The table below lists the mean nearest-neighbour distance and work function of 16 films with (110) faces, calculated with AM05 in SIESTA.

\begin{tabular}{lrrrr}
\hline
crystal & crystal structure & film & mean nearest-neighbour distance (Å) & work function (eV) \\
\hline
NiSiGe(110) & – & 8 Å, Si at the surface & 2.36 & 4.530 \\
FeNi(110) & P4/mmm & 7.0 Å & 2.43 & 4.349 \\
AlInP2(110) & – & 8 Å, Al at the surface & 2.49 & 4.926 \\
GaInP2(110) & – & 8 Å, Ga at the surface & 2.51 & 5.093 \\
Ti3Fe2Ru(110) & – & 12 Å, Ru at the surface & 2.52 & 4.363 \\
Ti3CrFe2(110) & – & 12 Å, Cr at the surface & 2.52 & 4.414 \\
AlRu(110) & CsCl type & 8.4 Å & 2.56 & 4.534 \\
Li2GaPd4Sn(110) & – & 9 Å, Ga at the surface & 2.57 & 3.879 \\
LiPd2Sn(110) & – & 9 Å, Sn at the surface & 2.63 & 4.057 \\
Li2HfPd4Sn(110) & – & 9 Å, Hf at the surface & 2.63 & 3.765 \\
Li3Ag(110) & Fm-3m & 6.8 Å & 2.69 & 2.963 \\
CaCdAu2(110) & Heusler & 7.3 Å & 2.91 & 3.133 \\
LiBi(110) & P4/mmm & 9.4 Å & 3.06 & 3.490 \\
La2CdHg(110) & – & 11 Å, Hg at the surface & 3.22 & 1.953 \\
LaCd(110) & – & 11 Å, Cd at the surface & 3.27 & 2.200 \\
NaBi(110) & P4/mmm & 7.2 Å & 3.40 & 3.409 \\
\hline
\end{tabular}

Among these crystals, NiSiGe(110) has the smallest mean nearest-neighbour distance (2.36 Å) and NaBi(110) the largest (3.40 Å). Where the mean nearest-neighbour distance is larger, the work function is usually smaller.

An exception is AlRu(110): its mean nearest-neighbour distance is larger than that of FeNi(110) (2.56 Å against 2.43 Å), yet its work function is larger (4.534 eV against 4.349 eV). Take one more pair, GaInP2(110) and NiSiGe(110). The mean nearest-neighbour distance is 2.51 Å for GaInP2(110) and 2.36 Å for NiSiGe(110), so GaInP2(110) has the larger mean nearest-neighbour distance. Still, the work function of GaInP2(110) (5.093 eV) is larger than that of NiSiGe(110) (4.530 eV).